## Values of volume per atom, formation energy and density of states near the Fermi level across crystals of space group R3m

This table holds the volume per atom, formation energy and density of states near the Fermi level for 13 crystals of space group R3m. None of it is measured: the numbers were computed with LDA, using CP2K. Unlike the other columns, the mean atomic mass is simply worked out from the formula.

| crystal | volume per atom (Å³) | formation energy (eV/atom) | DOS within 0.2 eV of the Fermi level (states/eV per atom) | mean atomic mass (u) |
|---|---|---|---|---|
| Ge5Sn2C | 21.38 | 0.3441 | 0.08 | 76.57 |
| Si3GeSn2C4 | 13.90 | 0.4545 | 0.10 | 44.23 |
| Ga4InSbN4 | 14.88 | -0.3623 | 0.11 | 57.15 |
| Ge2C3 | 10.68 | 0.8079 | 0.13 | 36.26 |
| Sc2Ge2Te5 | 27.22 | -0.7191 | 0.20 | 97.02 |
| Al2TeSe2 | 22.58 | -0.6465 | 0.20 | 67.90 |
| BSbN2 | 10.54 | 0.1207 | 0.22 | 40.15 |
| MgCuPCl | 18.41 | -0.6720 | 0.25 | 38.57 |
| ScInGeTe4 | 28.19 | -0.5449 | 0.33 | 106.12 |
| Al2GaAs2N5 | 12.57 | -0.4651 | 0.40 | 34.36 |
| CoNiSi2Sb2 | 16.37 | -0.0012 | 0.46 | 69.55 |
| CrCuIN | 16.73 | -0.0368 | 0.52 | 64.11 |
| VSnBC | 12.21 | 0.2823 | 0.59 | 48.12 |

The formation energy ranges from -0.7191 eV/atom for Sc2Ge2Te5 up to 0.8079 eV/atom for Ge2C3. Where the volume per atom is larger, the formation energy is usually lower. An exception to watch for is Ge5Sn2C. Its volume per atom of 21.38 Å³ is above the 12.57 Å³ of Al2GaAs2N5, and still its formation energy (0.3441 eV/atom) is higher than that of Al2GaAs2N5 (-0.4651 eV/atom). Another case is Si3GeSn2C4 against BSbN2. With 13.90 Å³, Si3GeSn2C4 has a larger volume per atom than BSbN2 with 10.54 Å³, and still the formation energy of Si3GeSn2C4, 0.4545 eV/atom, is higher than that of BSbN2, 0.1207 eV/atom. Although Ge2C3 and BSbN2 are close in volume per atom (10.68 Å³ and 10.54 Å³), they are well apart in formation energy (0.8079 eV/atom and 0.1207 eV/atom).